# Films with (11-20) faces: surface energy and mean nearest-neighbour distance

UPET calculations with PET-OMat-S provided the surface energy and mean nearest-neighbour distance of the 10 films with (11-20) faces in the table.

| crystal | crystal structure | film | surface energy (J/m²) | mean nearest-neighbour distance (Å) |
|---|---|---|---|---|
| NbVC(11-20) | P3m1 | 6.0 Å | 2.94 | 2.02 |
| NbN(11-20) | WC type | 8.9 Å | 2.71 | 2.16 |
| ZrHf(11-20) | WC type | 6.4 Å | 1.76 | 3.04 |
| TaWN2(11-20) | P3m1 | 9.1 Å | 1.03 | 2.01 |
| Y(11-20) | hcp | 7.2 Å | 0.91 | 3.44 |
| KYS2(11-20) | R-3m | 10.1 Å | 0.66 | 2.80 |
| MgCdS2(11-20) | R3m | 8.1 Å | 0.44 | 2.44 |
| SrCd2Sb2(11-20) | P-3m1 | 7.2 Å | 0.41 | 2.96 |
| InBAsP(11-20) | P3m1 | 7.4 Å | 0.23 | 2.13 |
| MgCdTe2(11-20) | P3m1 | 9.1 Å | 0.22 | 2.78 |

Y(11-20) has the largest mean nearest-neighbour distance in the table, 3.44 Å. The smallest value, 2.01 Å, belongs to TaWN2(11-20). No clear relation between the mean nearest-neighbour distance and the surface energy is apparent in the table. Although their mean nearest-neighbour distance is almost equal, 2.02 Å for NbVC(11-20) and 2.01 Å for TaWN2(11-20), the two differ clearly in surface energy: 2.94 J/m² against 1.03 J/m².